### Films with (001) faces that contain aluminium: work function and mean nearest-neighbour distance

The rows hold 9 films with (001) faces that contain aluminium. Their work function and mean nearest-neighbour distance are calculated values, obtained with PBEsol in Quantum ESPRESSO 7.5.

| crystal | crystal structure | film | work function (eV) | mean nearest-neighbour distance (Å) |
|---|---|---|---|---|
| Al6Ni5Pd(001) | C2/m | 18.4 Å | 4.78 | 2.47 |
| AlPt(001) | P2_13 | 9.7 Å | 4.60 | 2.54 |
| AlCo(001) | P2_13 | 9.1 Å | 4.59 | 2.36 |
| Al(001) | – | 10 Å, Al at the surface | 4.35 | 2.83 |
| Ti4AlSi3(001) | – | 10 Å, Al at the surface | 4.26 | 2.48 |
| MnAl12(001) | Im-3 | 3.7 Å | 4.09 | 2.63 |
| MgAl(001) | Fd-3m | 6.4 Å | 4.00 | 2.87 |
| Al3Ru2(001) | I4/mmm | 14.3 Å | 3.33 | 2.52 |
| Sr4AlAuC2(001) | – | 10 Å, Al at the surface | 2.39 | 2.46 |

The work function does not follow the mean nearest-neighbour distance in any clear way. At the top for work function stands Al6Ni5Pd(001), with 4.78 eV. At the bottom stands Sr4AlAuC2(001), with 2.39 eV. The mean nearest-neighbour distance of Ti4AlSi3(001) is 2.48 Å, that of Sr4AlAuC2(001) is 2.46 Å, nearly the same. The work function is 4.26 eV for Ti4AlSi3(001) but 2.39 eV for Sr4AlAuC2(001).